Table of density, elastic constant C44 and Debye temperature for crystals that contain lanthanum

Each of the 11 crystals that contain lanthanum in this table comes with its density, elastic constant C44 and Debye temperature, as calculated with PET-OMAD-S in UPET 0.3.1.

| crystal | structure | density (g/cm³) | C44 (GPa) | elastic Debye temperature (K) |
|---|---|---|---|---|
| LaRh2Si2 | I4/mmm | 7.8 | 93 | 399 |
| LaN | rock salt | 6.9 | 51 | 348 |
| LaIrSi3 | I4mm | 7.8 | 63 | 336 |
| Ca2LaPC | P4mm | 3.6 | 21 | 272 |
| LaS | rock salt | 5.7 | 14 | 260 |
| LaCdGe | P6_3mc | 7.2 | 44 | 257 |
| KLaS2 | R-3m | 3.6 | 20 | 254 |
| LaMg3 | Fm-3m | 3.4 | 28 | 254 |
| LaAuSb2 | P4/nmm | 9.5 | 28 | 201 |
| LaCu | CsCl type | 7.3 | 18 | 164 |
| LaAg2 | cubic Laves | 8.8 | 14 | 153 |

There is no clear trend linking density and Debye temperature among these crystals. No crystal in the table exceeds the density of LaAuSb2, at 9.5 g/cm³, and none falls below that of LaMg3, at 3.4 g/cm³.